### C-axis product of resistivity and mean free path, Poisson's ratio, elastic constant C12 and mean nearest-neighbour distance for a set of crystals of space group P4/mmm

This table lists the c-axis product of resistivity and mean free path, Poisson's ratio, elastic constant C12 and mean nearest-neighbour distance of 8 crystals of space group P4/mmm, which I calculated with PBEsol in VASP 6.6.1.

| crystal | c-axis product of resistivity and mean free path (×10⁻¹⁶ Ω m²) | Poisson's ratio | C12 (GPa) | mean nearest-neighbour distance (Å) |
|---|---|---|---|---|
| Co2NiIr | 7.0 | 0.273 | 183 | 2.4834 |
| Al2NiRu | 17.3 | 0.262 | 140 | 2.5348 |
| NiPt2Re | 5.2 | 0.342 | 277 | 2.6827 |
| Zr2CN | 10.6 | 0.213 | 162 | 2.3066 |
| NiAgIr2 | 5.8 | 0.337 | 228 | 2.6501 |
| TiTaSi2 | 11.4 | 0.349 | 179 | 2.5332 |
| CoAuSn4 | 13.0 | 0.372 | 78 | 2.7190 |
| TiTa3Ru2 | 22.6 | 0.371 | 239 | 2.7304 |

The Poisson's ratio is highest for CoAuSn4, at 0.372, and lowest for Zr2CN, at 0.213. Crystals with a larger mean nearest-neighbour distance mostly have a higher Poisson's ratio as well. Against this tendency, the Poisson's ratio of NiAgIr2 (0.337) is lower than that of TiTaSi2 (0.349), although NiAgIr2 has a larger mean nearest-neighbour distance (2.6501 Å against 2.5332 Å). Al2NiRu and TiTaSi2 show how far apart the Poisson's ratio can be at nearly equal mean nearest-neighbour distance: 2.5348 Å and 2.5332 Å for the mean nearest-neighbour distance, 0.262 and 0.349 for the Poisson's ratio.